The table lists density of states near the Fermi level and maximum shift of a host atom for 8 point defects in crystals that contain potassium, calculated with PBEsol in the unnamed plane-wave code.

| crystal | crystal structure | defect | DOS within 0.4 eV of the Fermi level (states/eV per atom) | max. shift of a host atom (Å) |
|---|---|---|---|---|
| KNi2Se2 | I4/mmm | K vacancy, cell of 24 atoms | 1.116 | 0.10 |
| KFe2As2 | I4/mmm | K vacancy, cell of 24 atoms | 0.811 | 0.11 |
| KFeF3 | I4/mcm | F vacancy (site 2 of 2), cell of 29 atoms | 0.651 | 0.15 |
| K2RhF6 | P-3m1 | K vacancy, cell of 26 atoms | 0.535 | 0.17 |
| KHg2 | Imma | Hg interstitial, cell of 25 atoms | 0.451 | 0.46 |
| K2Mg3Ga3 | R3m | Mg vacancy (next to 4 Ga, 4 K and 6 Mg), cell of 31 atoms | 0.371 | 0.51 |
| KLaTaFeO6 | P4mm | O vacancy (site 4 of 4), cell of 29 atoms | 0.273 | 0.31 |
| K2AuBr4 | P4/mmm | Au vacancy, cell of 27 atoms | 0.230 | 0.39 |

Crystals with a higher density of states near the Fermi level mostly have a smaller maximum shift of a host atom. Compared with the O vacancy in KLaTaFeO6, the Hg interstitial in KHg2 has the higher density of states near the Fermi level (0.451 states/eV per atom against 0.273 states/eV per atom), yet its maximum shift of a host atom of 0.46 Å is larger than the 0.31 Å of the O vacancy in KLaTaFeO6. The density of states near the Fermi level is highest for the K vacancy in KNi2Se2 (1.116 states/eV per atom) and lowest for the Au vacancy in K2AuBr4 (0.230 states/eV per atom).